The mean nearest-neighbour distance, formation energy and density of crystals of four elements

The table covers 17 crystals of four elements. Its columns give the mean nearest-neighbour distance, formation energy and density, as calculated with MACE-MPA-0 in MACE. The column for mean atomic mass is taken from the formula of each crystal. It is not a calculated result.

```
crystal,structure,mean nearest-neighbour distance (Å),mean atomic mass (u),formation energy (eV/atom),density (g/cm³)
ZrTiSi2O8,P1,1.687,26.94,-3.07,2.169
LaMgScO4,P4/nmm,2.031,38.88,-3.14,5.151
Ti2TaNbO8,Pnc2,2.007,41.47,-2.96,6.067
Mg2BiSb3O12,Cmm2,2.019,45.27,-1.80,6.265
Zr2HfNb2O10,R-3m,2.189,47.12,-3.09,7.126
YTaGe2O6,Fm-3m,2.199,51.11,-2.01,5.833
Al5Sb2AsP2,C2,2.448,51.53,-0.38,3.515
ZrHf2TiO8,P-1,2.030,52.01,-3.50,6.991
HfNbSn2O8,P-4m2,2.042,53.07,-2.39,7.472
Ni6PtRuSi8,Pm,2.314,54.56,-0.54,7.096
Al4Ni2CuIr,Pmm2,2.499,60.13,-0.62,7.845
KLiNb2Se6,R32,2.637,70.57,-0.72,4.670
Co2Pd2SiGe,P-6m2,2.450,71.90,-0.21,9.093
MgCoAgSb,Pmn2_1,2.710,78.22,0.01,7.409
Zr2Hf4C3N3,C2/m,2.288,81.21,-1.32,10.992
CaCdAsI,P-6m2,2.940,88.58,-0.66,4.260
NiCu4Pd7Sn4,P-43m,2.682,95.79,-0.36,10.266
```

The table shows a tendency. The higher the mean atomic mass, the larger the mean nearest-neighbour distance, in most cases. Compare Zr2Hf4C3N3 and Al4Ni2CuIr. The mean atomic mass is 81.21 u for Zr2Hf4C3N3 and 60.13 u for Al4Ni2CuIr. The mean nearest-neighbour distance is 2.288 Å for Zr2Hf4C3N3 and 2.499 Å for Al4Ni2CuIr. So Zr2Hf4C3N3 has the higher mean atomic mass but the smaller mean nearest-neighbour distance. The comparison of ZrHf2TiO8 with Zr2HfNb2O10 also runs against the tendency. The mean atomic mass of ZrHf2TiO8 is 52.01 u, and that of Zr2HfNb2O10 is 47.12 u. The mean nearest-neighbour distance of ZrHf2TiO8, however, is smaller, at 2.030 Å compared with 2.189 Å. Among these crystals, the mean nearest-neighbour distance is largest for CaCdAsI and smallest for ZrTiSi2O8. The values are 2.940 Å and 1.687 Å.

Not every crystal listed here is known to be possible to make. Calculations of this kind cannot decide this, and some of the crystals exist only on paper.